Calculated change in volume per atom and distance to the site's neighbours of point defects in crystals that contain germanium

The table lists the change in volume per atom and distance to the site's neighbours of 11 point defects in crystals that contain germanium, calculated with SevenNet-l3i5 in SevenNet 0.13.0.

| crystal | crystal structure | defect | change in volume (%) | mean distance to neighbours (Å) |
|---|---|---|---|---|
| SiGe4 | C2/m | 16.7% Ga | 0.62 | 2.472 |
| Cd2GeSnO6 | R3 | Al-doped, cell of 40 atoms | -0.02 | 1.954 |
| Ga4GeO8 | C2/m | S-doped, cell of 39 atoms | 1.34 | 2.293 |
| HfGeO4 | Cmmm | Al-doped, cell of 24 atoms | -0.40 | 1.965 |
| SiGe2Pb | P-4m2 | B-doped, cell of 32 atoms | -2.50 | 2.103 |
| Si2GeO6 | C2 | 25% B | -6.03 | 1.471 |
| SiGe13 | R3m | 7.69% Ga | 0.14 | 2.479 |
| Y4Ge3 | I-43d | 8.33% As | -0.23 | 3.089 |
| Si4GeC5 | R3m | B-doped, cell of 40 atoms | -1.39 | 1.817 |
| SiGe3 | P3m1 | As-doped, cell of 32 atoms | 0.75 | 2.543 |
| WSiGe | Cmmm | 12.5% Sn | 1.94 | 2.740 |

A larger change in volume per atom usually goes together with a larger distance to the site's neighbours in this table. The trend is broken by S-doped Ga4GeO8 and Y4Ge3 with 8.33% As. With 1.34 %, S-doped Ga4GeO8 has a larger change in volume per atom than Y4Ge3 with 8.33% As with -0.23 %, but the distance to the site's neighbours of S-doped Ga4GeO8 (2.293 Å) is smaller than that of Y4Ge3 with 8.33% As (3.089 Å). The 4 crystals that contain oxygen have a mean distance to the site's neighbours of 1.921 Å. For the others, the mean is 2.463 Å.